# Table of elastic constant C12, Young's modulus, Debye temperature and mean nearest-neighbour distance for crystals of space group P3m1 that contain bismuth

Here we compare 10 crystals of space group P3m1 that contain bismuth. For each one the table gives the elastic constant C12, Young's modulus, Debye temperature and mean nearest-neighbour distance. The values come from PET-OMat-S calculations in UPET.

```
crystal,C12 (GPa),Young's modulus (GPa),elastic Debye temperature (K),mean nearest-neighbour distance (Å)
CuAuSnBi,64.8,42.85,142,2.731
AuSnBi,33.3,20.66,93,2.837
Ga3BiSbP,30.0,64.97,233,2.561
In2Cu2Bi,57.3,29.72,134,2.773
InCuAuBi,66.0,49.92,154,2.724
In2Ni2Bi,62.9,29.62,132,2.682
CuAgSnBi,50.9,38.83,148,2.732
NiCuSnBi,65.5,92.29,237,2.592
Ga2BiAs,34.2,48.26,188,2.578
B3BiSbAs,47.4,178.48,417,2.195
```

As a rule, a larger mean nearest-neighbour distance comes with a lower Debye temperature. The rule is a tendency, not a law. In2Ni2Bi has a mean nearest-neighbour distance of 2.682 Å and a Debye temperature of 132 K. CuAgSnBi has a larger mean nearest-neighbour distance, 2.732 Å. Its Debye temperature, 148 K, is nonetheless higher. This pair goes against the trend. At the top of the mean nearest-neighbour distance scale stands AuSnBi, with 2.837 Å. At the bottom stands B3BiSbAs, with 2.195 Å.